For 10 crystals that contain silver, PBEsol calculations in VASP 6.6.1 yield the volume per atom, density and formation energy shown in the table. We take the mean atomic mass from the formula. It is not a calculation result.

| crystal | structure | volume per atom (Å³) | mean atomic mass (u) | density (g/cm³) | formation energy (eV/atom) |
|---|---|---|---|---|---|
| Cs2InAgI6 | P4/mmm | 40.330 | 125 | 5.15 | −1.03 |
| TiInAgPd | F-43m | 16.659 | 94 | 9.39 | −0.24 |
| LaAg5 | P6/mmm | 20.422 | 113 | 9.19 | −0.16 |
| Ag3Au5Sn8 | C2/m | 22.488 | 141 | 10.42 | −0.15 |
| BaSrHf2Ag4Bi4 | R3m | 27.941 | 154 | 9.16 | −0.13 |
| AgAu3Pd2 | C2/m | 16.043 | 152 | 15.73 | −0.07 |
| Ag5Au4 | I4/mmm | 16.759 | 147 | 14.61 | −0.05 |
| Ag3Sn | P6_3/mmc | 18.191 | 111 | 10.09 | −0.05 |
| Ag9Pd5 | P3m1 | 15.829 | 107 | 11.26 | 0.00 |
| AgRu | CsCl type | 14.922 | 104 | 11.63 | 0.90 |

At 40.330 Å³, the volume per atom of Cs2InAgI6 is the largest in the set. AgRu has the smallest, 14.922 Å³. A higher density usually goes with a smaller volume per atom in this set.

Compare Ag3Au5Sn8 and TiInAgPd. The density of Ag3Au5Sn8 is higher, 10.42 g/cm³ against 9.39 g/cm³, yet its volume per atom of 22.488 Å³ is larger than the 16.659 Å³ of TiInAgPd. The crystal Ag3Au5Sn8 is denser than TiInAgPd even though it has the larger volume per atom. Its atoms are heavier on average, 141 u against 94 u, and since density is mean atomic mass divided by volume per atom, the heavier atoms account for the difference.